The table below holds the distance to the site's neighbours and change in volume per atom of 10 point defects in crystals that contain gallium, obtained from PBEsol calculations performed in VASP.

```
crystal      crystal structure                      defect  mean distance to neighbours (Å)  change in volume (%)
Ga4In2SbAs5                 Cm                    16.7% Mg                            2.572                 −0.92
Al3GaIn3As7                R3m   S-doped, cell of 42 atoms                            2.509                  0.19
Al2Ga                CdI2 type  Ge-doped, cell of 27 atoms                            2.871                  0.26
Ga2InSbAs2                P3m1                    12.5% Cd                            2.680                  1.06
Al3Ga2N5                  R-3m                      25% Si                            1.978                  1.30
GaIn2As3                  P3m1  Sb-doped, cell of 36 atoms                            2.765                  1.33
Al2GaInN4                  I-4  As-doped, cell of 32 atoms                            2.070                  1.84
AlGaB2N4                   R3m  Cd-doped, cell of 32 atoms                            2.076                  1.92
GaInAsP                     Cm  Te-doped, cell of 24 atoms                            2.776                  2.61
Al2GaBP4                  Pmm2  Ge-doped, cell of 32 atoms                            2.429                  3.13
```

The data give no clear link between the distance to the site's neighbours and the change in volume per atom.